## Point defects in crystals that contain aluminium and their calculated maximum gap near the Fermi level and change in volume per atom

For 6 point defects in crystals that contain aluminium, the maximum gap near the Fermi level and change in volume per atom listed in the table are results of calculations carried out with CP2K at the PBE level.

```
crystal    crystal structure                     defect  max. gap near the Fermi level (eV)  change in volume (%)
Al2GaN3               P6_3mc                    4.17% O                                2.33                  0.79
GaAlP2                   R3m                   14.3% Si                                1.61                 −0.93
AlGa5N6                 P3m1                    5.56% O                                1.44                  1.28
Al3SbAs2               I-4m2  S-doped, cell of 30 atoms                                1.19                 −2.61
ScAlCu2O4               P2/m                     25% Cd                                1.16                  3.89
Al3In2Sb5                R3m                   7.14% Si                                0.22                 −0.30
```

Across the table, the maximum gap near the Fermi level and the change in volume per atom appear largely unrelated. The maximum gap near the Fermi level spans the range from 0.22 eV for Al3In2Sb5 with 7.14% Si to 2.33 eV for Al2GaN3 with 4.17% O.